Calculated formation energy, density, volume per atom and net spin moment per atom for crystals of four elements

This table collects calculated formation energy, density, volume per atom and net spin moment per atom for 9 crystals of four elements. The method throughout is PBE, and the program is Quantum ESPRESSO 7.5.

```
crystal             formation energy (eV/atom)  density (g/cm³)  volume per atom (Å³)  net moment per atom (μB)
SrCaCr2O4 (I4/mmm)                     -2.1088             4.68                 13.13                       0.7
NaLaRu2O6 (P4/mmm)                     -1.6622             6.27                 12.19                       0.1
Mn6NiIrN2 (Fm-3m)                      -0.1595             8.77                 11.52                       1.8
TiRuPb2O6 (P4/mmm)                     -1.6117             8.75                 12.51                       0.1
Rb2KCrF6 (Fm-3m)                       -2.8248             3.47                 18.01                       0.3
Li4VSbO6 (C2)                          -1.9526             4.24                  9.67                       0.2
MnZnCd2Te4 (Cm)                        -0.3568             5.31                 33.43                       0.6
Cs2TlNiF6 (Fm-3m)                      -2.1902             5.59                 19.10                       0.1
MnCoSO (Cm)                            -0.7353             4.89                 13.75                       0.0
```

The volume per atom ranges from 9.67 Å³ for Li4VSbO6 to 33.43 Å³ for MnZnCd2Te4. The density does not follow the volume per atom in any clear way across the crystals listed. Mean atomic mass divided by volume per atom gives the density. With u and Å³ as units, the factor 1.6605 turns this into g/cm³. The 5 crystals that contain oxygen have a mean volume per atom of 12.25 Å³. For the others the mean is 20.52 Å³.